Each of the 16 point defects in crystals that contain lanthanum in the table has its change in volume per atom, distance to the site's neighbours and density of states near the Fermi level from a calculation with r2SCAN, run in the unnamed plane-wave code.

```
crystal    crystal structure                                             defect  change in volume (%)  mean distance to neighbours (Å)  DOS within 0.4 eV of the Fermi level (states/eV per atom)
La7Ni3                P6_3mc                                           8.33% Pd                 0.694                           3.0196                                                       1.03
La2CuO4               I4/mmm                         Cl-doped, cell of 35 atoms                 2.789                           2.6899                                                       0.10
La3SnO3                 C2/m                         As-doped, cell of 28 atoms                 3.624                           2.8720                                                       0.19
La2Zn17                 R-3m                         Ca-doped, cell of 38 atoms                -0.621                           3.2961                                                       0.26
La5Pb3              P6_3/mcm                                           16.7% Cd                -0.566                           3.5949                                                       1.03
La                       hcp  6.25% Y, +0.8% biaxial strain in the (0001) plane                -0.002                           3.7195                                                       1.69
LaY                     P3m1                                            7.14% K                 1.653                           3.8419                                                       1.43
LaOs4As12               Im-3                         Zn-doped, cell of 34 atoms                 0.468                           2.6335                                                       0.26
LaNiO3                  R-3c                          H-doped, cell of 40 atoms                -0.151                           1.8055                                                       0.11
LaGa2PtIr               Cmme                         Zn-doped, cell of 30 atoms                 0.059                           2.5305                                                       0.46
LaZnSbS               P4/nmm                         Zr-doped, cell of 32 atoms                -1.484                           2.4942                                                       0.08
LaTe               rock salt                          Y-doped, cell of 32 atoms                -0.888                           3.1526                                                       0.68
LaAu                    Cmcm     25% Y, −0.5% biaxial strain in the (001) plane                -2.655                           3.1390                                                       0.73
LaNiBN                P4/nmm                                            12.5% S                 2.984                           1.9254                                                       0.42
La3Pd3As4              I-43d                                           16.7% Zn                 0.129                           2.8056                                                       0.63
LaRu3Si2              P6/mmm                                           8.33% Ga                 0.238                           2.5551                                                       0.72
```

There is a tendency for the distance to the site's neighbours to be larger in crystals whose density of states near the Fermi level is higher. Compare LaRu3Si2 with 8.33% Ga with Ca-doped La2Zn17: a higher density of states near the Fermi level for LaRu3Si2 with 8.33% Ga (0.72 states/eV per atom against 0.26 states/eV per atom) comes with a smaller distance to the site's neighbours (2.5551 Å against 3.2961 Å). LaNiBN with 12.5% S and Cl-doped La2CuO4 also break the trend. The density of states near the Fermi level of LaNiBN with 12.5% S is higher (0.42 states/eV per atom vs. 0.10 states/eV per atom), but its distance to the site's neighbours is smaller (1.9254 Å vs. 2.6899 Å). Of all entries, LaY with 7.14% K shows the largest distance to the site's neighbours and H-doped LaNiO3 the smallest distance to the site's neighbours. Averaged over the 3 crystals that contain nickel, the distance to the site's neighbours is 2.2502 Å. For the remaining crystals it is 3.0250 Å.